### Calculated effective hole mass, formation energy and effective electron mass for crystals of space group R3m

The table below lists effective hole mass, formation energy and effective electron mass for 14 crystals of space group R3m, calculated with PBEsol in VASP. The mean atomic mass is not a calculated result. It follows from the formula. Some of these crystals exist only on paper. Calculations of this kind cannot show whether all of them can be made.

| crystal | mean atomic mass (u) | hole mass (mₑ) | formation energy (eV/atom) | electron mass (mₑ) |
|---|---|---|---|---|
| MgZr2PbO6 | 51 | 1.754 | -2.716 | 0.63 |
| RbLiTa2O6 | 55 | 1.546 | -2.678 | 0.58 |
| CsRb3Li2In2Cl12 | 53 | 1.508 | -1.693 | 0.68 |
| ScAlB2N4 | 19 | 0.759 | -0.954 | 3.48 |
| Ti5Pt5Si2Ge3 | 99 | 0.698 | -0.934 | 0.53 |
| ZnSiCS | 34 | 0.477 | -0.190 | 0.32 |
| HfSnCO | 81 | 0.454 | -1.187 | 0.87 |
| Zn7Se3S4 | 59 | 0.365 | -0.737 | 0.14 |
| Al6GaP7 | 32 | 0.347 | -0.549 | 0.33 |
| AlGa3AsP3 | 50 | 0.228 | -0.413 | 0.33 |
| Mg4HgTe5 | 94 | 0.208 | -0.681 | 0.09 |
| Si9Ge5 | 44 | 0.166 | 0.012 | 0.27 |
| Si7Ge3 | 41 | 0.155 | 0.011 | 0.26 |
| In4CdP4S | 73 | 0.137 | -0.279 | 0.05 |

Effective electron mass and effective hole mass tend to rise together: where effective electron mass is larger, effective hole mass is usually larger. ScAlB2N4 and MgZr2PbO6 run against this tendency. ScAlB2N4 has the larger effective electron mass, 3.48 mₑ against 0.63 mₑ, yet its effective hole mass is smaller: 0.759 mₑ against 1.754 mₑ.

At the top of the effective electron mass range is ScAlB2N4 with 3.48 mₑ. At the bottom is In4CdP4S with 0.05 mₑ. Averaged over the 3 crystals that contain aluminium, effective electron mass is 1.38 mₑ. Over the other crystals it is 0.40 mₑ.